Ionisation energy, band gap and surface energy for a set of films with (11-20) faces

For this exercise we took 7 films with (11-20) faces and calculated their ionisation energy, band gap and surface energy with PBE, using VASP. The results are in the table.

| crystal | crystal structure | film | ionisation energy (eV) | band gap (eV) | surface energy (J/m²) |
|---|---|---|---|---|---|
| AlCuO2(11-20) | P6_3/mmc | 4.3 Å | 4.7 | 1.299 | 1.35 |
| KBrO3(11-20) | R3m | 9.1 Å | 6.5 | 4.330 | 0.12 |
| Cd5Te2Se2S(11-20) | R3m | 4.5 Å | 5.7 | 1.949 | 0.17 |
| ScAlGaN3(11-20) | P3m1 | 6.1 Å | 4.3 | 0.821 | 1.99 |
| CaZrPN(11-20) | R3m | 5.3 Å | 4.1 | 1.170 | 1.03 |
| NaCoO2(11-20) | R-3m | 5.9 Å | 3.4 | 0.000 | 1.49 |
| GaInAs2(11-20) | P3m1 | 8.4 Å | 5.1 | 1.112 | 0.37 |

The ionisation energy and the band gap tended to move together. Crystals whose ionisation energy was higher mostly had a band gap that was larger. Not all crystals followed this. Compared with CaZrPN(11-20), ScAlGaN3(11-20) had a higher ionisation energy, 4.3 eV against 4.1 eV, and still a smaller band gap, 0.821 eV against 1.170 eV. Looking down the band gap column, we found the largest value for KBrO3(11-20) (4.330 eV) and the smallest for NaCoO2(11-20) (0.000 eV).